# Current results on mean nearest-neighbour distance, maximum zone-centre phonon frequency without LO shift and minimum optical phonon frequency for crystals that contain fluorine

This report covers 15 crystals that contain fluorine. For each of them I calculated the mean nearest-neighbour distance, maximum zone-centre phonon frequency without LO shift and minimum optical phonon frequency with SevenNet-l3i5 in SevenNet, and the table gives the values.

```
crystal            structure  mean nearest-neighbour distance (Å)  max. phonon at Γ, no LO shift (cm⁻¹)  min. optical phonon at Γ (cm⁻¹)
NaZnCO3F               P-6m2                                1.658                               1435.21                             -273
SrAgCO3F               P-6m2                                1.819                               1350.09                             -105
BaAlAsO3F2             P-62c                                1.990                                669.13                             -115
HgHF                  P4/nmm                                2.228                                634.20                             -895
Mg2Zn2OF6               Pmmn                                1.993                                581.36                              -62
K2OsBrF5                I4mm                                2.231                                579.83                              -43
HfNbF6                 Fm-3m                                2.044                                560.72                               35
Mg2Hg2OF6               Pmmn                                2.071                                518.79                              -68
KNa2TlF6               Fm-3m                                2.431                                486.23                             -119
NbSF2                 P4/mmm                                2.151                                465.93                              104
Li2ZnCdF6                 R3                                2.011                                432.12                              110
InCuF4                  R-3m                                2.222                                371.14                              -84
RbKHg2F6              P4/mmm                                2.486                                362.36                              -72
SrClF                 P4/nmm                                2.723                                301.65                              101
KSnF3       cubic perovskite                                2.549                                153.99                             -113
```

Among these results, NaZnCO3F has the smallest mean nearest-neighbour distance (1.658 Å) and SrClF the largest mean nearest-neighbour distance (2.723 Å). On the whole, a smaller mean nearest-neighbour distance is mostly found in the crystals whose maximum zone-centre phonon frequency without LO shift is higher. I note an exception in HgHF compared with Li2ZnCdF6: its maximum zone-centre phonon frequency without LO shift is higher (634.20 cm⁻¹ versus 432.12 cm⁻¹), while its mean nearest-neighbour distance is larger (2.228 Å versus 2.011 Å). I also found K2OsBrF5 and NbSF2 to go against the trend. The maximum zone-centre phonon frequency without LO shift of K2OsBrF5 is higher, at 579.83 cm⁻¹ compared with 465.93 cm⁻¹ for NbSF2, but its mean nearest-neighbour distance is larger, at 2.231 Å against 2.151 Å.

In the table of phonon frequencies, I list imaginary frequencies as negative numbers. A negative entry therefore means that the structure is not stable in this form. Calculations of this kind do not show whether all of these crystals can be made, and some of them exist only on paper.